Calculated volume per atom, density and Debye temperature of crystals that contain carbon

For 10 crystals that contain carbon, we calculated volume per atom, density and Debye temperature with SevenNet-l3i5, using SevenNet. The results are given in the following table.

| crystal | structure | volume per atom (Å³) | density (g/cm³) | elastic Debye temperature (K) |
|---|---|---|---|---|
| Ta2MoCN2 | Amm2 | 11.5 | 11.983 | 370 |
| TiTaWC3 | Imm2 | 10.7 | 11.617 | 510 |
| HfTaSiC | R3m | 14.8 | 11.204 | 359 |
| TiTa2Mo2C5 | I4/mmm | 10.7 | 10.226 | 524 |
| TiTaV2C4 | P2/m | 9.9 | 7.956 | 696 |
| TiSnC2 | R-3m | 11.7 | 6.740 | 620 |
| CrMoSiC | R3m | 12.0 | 6.495 | 389 |
| Si3GeSn2C4 | R3m | 14.6 | 5.015 | 498 |
| SiC | rock salt | 8.3 | 4.005 | 1117 |
| SrMgC2O6 | Pmc2_1 | 11.7 | 3.289 | 392 |

The Debye temperature ranges from 359 K for HfTaSiC to 1117 K for SiC. When the crystals are compared pairwise, the one with the higher Debye temperature mostly has the smaller volume per atom. An exception is found in Si3GeSn2C4 and Ta2MoCN2. The Debye temperature is 498 K for Si3GeSn2C4 and 370 K for Ta2MoCN2, so Si3GeSn2C4 has the higher Debye temperature, while its volume per atom, 14.6 Å³, is larger than that of Ta2MoCN2, 11.5 Å³. The comparison of TiSnC2 with TiTaWC3 also runs against the tendency. Although the Debye temperature of TiSnC2 is higher (620 K against 510 K), its volume per atom of 11.7 Å³ is larger than the 10.7 Å³ found for TiTaWC3.